Crystals that contain thulium: density and mean nearest-neighbour distance

This memo covers 15 crystals that contain thulium. Their density and mean nearest-neighbour distance were calculated with UPET using PET-OMat-S, and the results are tabulated below. The mean atomic mass is derived from the formula, not from the calculations.

```
crystal                density (g/cm³)  mean nearest-neighbour distance (Å)  mean atomic mass (u)
TmNi2B2C (I4/mmm)                  8.3                                 1.85                    53
TmN (rock salt)                   10.9                                 2.41                    91
TmFe2SiGe (I4mm)                   8.3                                 2.43                    76
TmNiP (half-Heusler)               8.4                                 2.55                    86
TmCo3Ag2 (P6/mmm)                  9.6                                 2.62                    94
TmNiBi (half-Heusler)             10.9                                 2.78                   146
TmInFe2 (Heusler)                  9.5                                 2.82                    99
TmInCu2 (Heusler)                  9.6                                 2.84                   103
TmAl3 (Cu3Au type)                 5.5                                 2.99                    62
TmInAg2 (Heusler)                  9.9                                 3.00                   125
TmZrSb (I4/mmm)                    8.5                                 3.06                   127
TmSb (rock salt)                   8.4                                 3.07                   145
TmAu (CsCl type)                  13.6                                 3.08                   183
TmHg (CsCl type)                  12.4                                 3.18                   185
TmCd (CsCl type)                   9.2                                 3.20                   141
```

A higher mean atomic mass tends to go with a larger mean nearest-neighbour distance, although not in every case. This does not hold for every pair. TmCo3Ag2 has the higher mean atomic mass (94 u against 62 u for TmAl3), yet its mean nearest-neighbour distance is smaller: 2.62 Å against 2.99 Å. The comparison of TmNiBi with TmInAg2 also runs counter to the pattern. The mean atomic mass is higher for TmNiBi (146 u against 125 u), whereas the mean nearest-neighbour distance of TmNiBi is smaller (2.78 Å against 3.00 Å). The largest mean nearest-neighbour distance belongs to TmCd (3.20 Å) and the smallest to TmNi2B2C (1.85 Å).